## Volume per atom, net spin moment per atom and density of crystals that contain lead

For this report, 8 crystals that contain lead were studied. Their volume per atom, net spin moment per atom and density, as calculated with PBE in VASP, are shown in the table. The mean atomic mass in the table is not a result of the calculations. It follows directly from the formula of each crystal.

```
crystal,structure,volume per atom (Å³),net moment per atom (μB),density (g/cm³),mean atomic mass (u)
MnPb,P2_13,21.63,1.790,10.060,131.07
HfRuPb2O6,P4/mmm,13.51,0.178,9.708,79.00
RuSnPb2O6,P4/mmm,13.37,0.151,9.069,73.02
Mn2PbSb,P-6m2,21.30,1.613,8.554,109.71
FePbCO2,P4/mmm,12.02,0.322,8.484,61.41
TiSnPbC,P3m1,21.64,0.290,7.400,96.45
SrCaFePbO6,F-43m,13.32,0.352,6.068,48.67
TiAl2PbO6,P-3m1,11.58,0.022,5.806,40.50
```

There is a general tendency for the volume per atom and the mean atomic mass to rise together, so a larger volume per atom usually comes with a higher mean atomic mass. An exception is TiSnPbC: its volume per atom is larger than that of MnPb (21.64 Å³ against 21.63 Å³), yet its mean atomic mass is lower (96.45 u against 131.07 u).

PBE usually gives volumes slightly larger than measured ones, and so densities that are slightly too low.